### Films with (110) faces that contain germanium compared by electron affinity and band gap

Listed below are 8 films with (110) faces that contain germanium with their electron affinity and band gap, each worked out in VASP 6.6.1 with PBEsol. All calculations start from crystal structures relaxed with PBE.

| crystal | crystal structure | film | electron affinity (eV) | band gap (eV) |
|---|---|---|---|---|
| SiGeO4(110) | C222_1 | 15.2 Å | 4.4 | 3.864 |
| GeSnO4(110) | I4_1md | 9.4 Å | 6.5 | 1.497 |
| GeSe2(110) | I-42d | 12.9 Å | 4.7 | 1.428 |
| ZnGeP2(110) | I-42d | 3.9 Å | 4.4 | 1.286 |
| SiGe2Sn(110) | I-42d | 6.3 Å, H-capped | 3.5 | 1.170 |
| SiGe(110) | zinc blende | 9.9 Å, H-capped | 3.5 | 1.011 |
| GeSn(110) | zinc blende | 8.8 Å, H-capped | 3.9 | 0.567 |
| Ge(110) | diamond | 10.2 Å, H-capped | 3.8 | 0.537 |

On the whole, crystals with a larger band gap also have a larger electron affinity, though not every pair follows this. Not every crystal fits, though. SiGe2Sn(110) has a larger band gap than GeSn(110) (1.170 eV against 0.567 eV), yet a smaller electron affinity (3.5 eV against 3.9 eV).